Below you find the elastic constant C13 and elastic constant C44 for 11 crystals that contain indium. The numbers are calculated values. We used LDA in CP2K.

| crystal | C13 (GPa) | C44 (GPa) |
|---|---|---|
| ScInN2 (P4/mmm) | 135.7 | 133 |
| In4AsP3 (I-42m) | 53.8 | 43 |
| In3As2P (I-4m2) | 50.0 | 39 |
| Al2InSb3 (I-4m2) | 39.8 | 36 |
| In2BiAs (I-42d) | 39.1 | 29 |
| Ga2InBi2P (I-4m2) | 40.5 | 28 |
| InP (wurtzite) | 39.0 | 28 |
| AlIn2SbAs2 (P3m1) | 32.9 | 25 |
| AlInSbAs (P3m1) | 29.4 | 23 |
| GaInSb2 (P3m1) | 25.2 | 22 |
| In2Se3 (R-3m) | 25.7 | 16 |

ScInN2 has the highest elastic constant C13 in the table, at 135.7 GPa. GaInSb2 has the lowest elastic constant C13, at 25.2 GPa. In most cases a higher elastic constant C44 goes with a higher elastic constant C13. Take In2BiAs and Ga2InBi2P. The elastic constant C44 of In2BiAs is higher, 29 GPa against 28 GPa. But its elastic constant C13 is lower, 39.1 GPa against 40.5 GPa.